**Table of crystals of three elements with band gaps**

What follows is a table of 11 crystals of three elements. The band gaps in it were calculated at the PW91 level with ABINIT 10.8.3. Before these calculations, the structures had been relaxed with a different method, r2SCAN. Keep in mind that the mean atomic mass comes from the formula, not from the calculations.

```json
[
  {"crystal": "MgHfO3 (R3c)", "band gap (eV)": 5.392, "mean atomic mass (u)": 50.16},
  {"crystal": "HfSiO4 (F-43m)", "band gap (eV)": 4.863, "mean atomic mass (u)": 45.10},
  {"crystal": "Na3YBr6 (Fm-3m)", "band gap (eV)": 3.100, "mean atomic mass (u)": 63.73},
  {"crystal": "NaTaO3 (Amm2)", "band gap (eV)": 2.458, "mean atomic mass (u)": 50.39},
  {"crystal": "RbBS3 (P2_1/c)", "band gap (eV)": 2.335, "mean atomic mass (u)": 38.49},
  {"crystal": "Cs2TiCl6 (Fm-3m)", "band gap (eV)": 2.262, "mean atomic mass (u)": 58.49},
  {"crystal": "NaAgCl2 (P3m1)", "band gap (eV)": 2.009, "mean atomic mass (u)": 50.44},
  {"crystal": "K2PtBr6 (Fm-3m)", "band gap (eV)": 1.066, "mean atomic mass (u)": 83.63},
  {"crystal": "Y3InN4 (C2/m)", "band gap (eV)": 1.048, "mean atomic mass (u)": 54.70},
  {"crystal": "Tl3AsSe3 (R3m)", "band gap (eV)": 0.767, "mean atomic mass (u)": 132.14},
  {"crystal": "Nb2WMo2 (Fmm2)", "band gap (eV)": 0.000, "mean atomic mass (u)": 112.31}
]
```

On the whole, mean atomic mass and band gap move in opposite directions here. Where the mean atomic mass is higher, the band gap is usually smaller. For Na3YBr6 and NaAgCl2, the mean atomic mass is 63.73 u and 50.44 u, and the band gap is 3.100 eV and 2.009 eV. Here the crystal with the higher mean atomic mass has the larger band gap, against the tendency. Splitting the table helps here: 3 crystals contain oxygen, with a mean band gap of 4.238 eV, while the others average 1.573 eV. The largest band gap in the table belongs to MgHfO3 (5.392 eV). The smallest belongs to Nb2WMo2 (0.000 eV).